Computed elastic constant C44, shear modulus and maximum zone-centre phonon frequency without LO shift for a set of crystals of two elements

This table collects the calculated elastic constant C44, shear modulus and maximum zone-centre phonon frequency without LO shift of 10 crystals of two elements. UPET 0.3.1 serves for all calculations, which use PET-MAD-S 1.6.

```
crystal,structure,C44 (GPa),shear modulus (GPa),"max. phonon at Γ, no LO shift (cm⁻¹)"
WP,WC type,159,130,383.8
Al3Mo4,P6/mmm,95,125,590.8
TaW6,I4/mmm,114,114,198.2
NbAs,I4_1md,92,86,271.2
Ti3S4,P6_3/m,63,50,391.6
Si9Sn,I-4m2,61,49,497.7
Al6Ag,R-3,40,40,322.7
CdTe,P3_121,18,17,159.0
HgS,wurtzite,10,13,278.3
Ge3Sb4,P6_3/m,9,9,219.3
```

A higher shear modulus mostly goes with a higher elastic constant C44 in this set. Compared with TaW6, Al3Mo4 has a higher shear modulus (125 GPa against 114 GPa), yet a lower elastic constant C44 (95 GPa against 114 GPa), contrary to the trend. The highest elastic constant C44 belongs to WP (159 GPa) and the lowest elastic constant C44 to Ge3Sb4 (9 GPa).